Computed elastic constant C33, Poisson's ratio and Young's modulus of crystals that contain barium

The elastic constant C33, Poisson's ratio and Young's modulus given here for 10 crystals that contain barium were obtained by calculation, using SevenNet-0+D3(BJ) as implemented in SevenNet 0.13.0.

<table>
<tr><th>crystal</th><th>structure</th><th>C33 (GPa)</th><th>Poisson's ratio</th><th>Young's modulus (GPa)</th></tr>
<tr><td>BaZrI2O2</td><td>P4mm</td><td>29.69</td><td>0.26</td><td>49.29</td></tr>
<tr><td>BaLiGaF6</td><td>P-31c</td><td>79.42</td><td>0.32</td><td>54.31</td></tr>
<tr><td>BaMgAg2P2O8</td><td>P-3m1</td><td>130.68</td><td>0.34</td><td>90.24</td></tr>
<tr><td>Rb2BaMgP2O8</td><td>P-3m1</td><td>139.83</td><td>0.30</td><td>90.66</td></tr>
<tr><td>Ba2AgSbO6</td><td>I4/m</td><td>120.65</td><td>0.34</td><td>93.11</td></tr>
<tr><td>K2BaMgP2O8</td><td>P-3m1</td><td>147.52</td><td>0.27</td><td>113.71</td></tr>
<tr><td>BaSr2MgGe2O8</td><td>P-3m1</td><td>245.35</td><td>0.26</td><td>134.41</td></tr>
<tr><td>Ba2TiPbO6</td><td>P4/mmm</td><td>233.47</td><td>0.24</td><td>198.64</td></tr>
<tr><td>BaTaNO2</td><td>P4mm</td><td>169.19</td><td>0.25</td><td>230.89</td></tr>
<tr><td>Ba2TaAlO6</td><td>P4/mmm</td><td>222.91</td><td>0.23</td><td>249.58</td></tr>
</table>

The highest Young's modulus in the table belongs to Ba2TaAlO6, at 249.58 GPa. The lowest belongs to BaZrI2O2, at 49.29 GPa. Crystals with a higher elastic constant C33 mostly have a higher Young's modulus as well, though not in every case. BaSr2MgGe2O8 and BaTaNO2 go against this tendency. The elastic constant C33 of BaSr2MgGe2O8 (245.35 GPa) is higher than that of BaTaNO2 (169.19 GPa), yet its Young's modulus (134.41 GPa) is lower than the Young's modulus of BaTaNO2 (230.89 GPa).